This table holds calculated longitudinal speed of sound, bulk modulus and density for 15 crystals of space group Cmmm. The method is HSE06, and the program is the unnamed code. Mean atomic mass is given for reference. It is determined by the formula, not computed.

| crystal | mean atomic mass (u) | longitudinal speed of sound (km/s) | bulk modulus (GPa) | density (g/cm³) |
|---|---|---|---|---|
| AlMoO4 | 31 | 9.343 | 259.86 | 5.309 |
| GaMoO4 | 38 | 8.201 | 246.64 | 6.152 |
| InMoO4 | 46 | 7.252 | 213.19 | 6.379 |
| Zr3VC4 | 47 | 8.810 | 254.40 | 6.556 |
| ScWO4 | 49 | 7.150 | 227.26 | 7.049 |
| Al4Ni3Ag | 49 | 6.136 | 150.04 | 6.339 |
| Zn2CdCo6Si3 | 57 | 6.246 | 189.07 | 8.301 |
| Al4Ni3Pt | 60 | 5.527 | 177.26 | 8.003 |
| InWO4 | 60 | 6.373 | 219.93 | 8.406 |
| LaWO4 | 64 | 5.798 | 176.21 | 7.465 |
| Al3Rh5 | 74 | 6.298 | 226.88 | 9.246 |
| La4TeSO4 | 78 | 4.278 | 74.21 | 6.128 |
| TaNbAl10Pt4 | 83 | 5.164 | 148.08 | 9.014 |
| Co2IrSn3 | 111 | 5.056 | 155.72 | 10.513 |
| MnCd2Re5Ge4 | 125 | 4.913 | 167.07 | 11.605 |

The bulk modulus ranges from 74.21 GPa for La4TeSO4 up to 259.86 GPa for AlMoO4. Crystals with a higher bulk modulus mostly have a higher longitudinal speed of sound too. Al4Ni3Pt and Al4Ni3Ag go against this. Al4Ni3Pt has the higher bulk modulus, 177.26 GPa to 150.04 GPa, while its longitudinal speed of sound of 5.527 km/s is lower than the 6.136 km/s of Al4Ni3Ag. The 3 crystals that contain molybdenum have a mean bulk modulus of 239.90 GPa. The others average 180.51 GPa.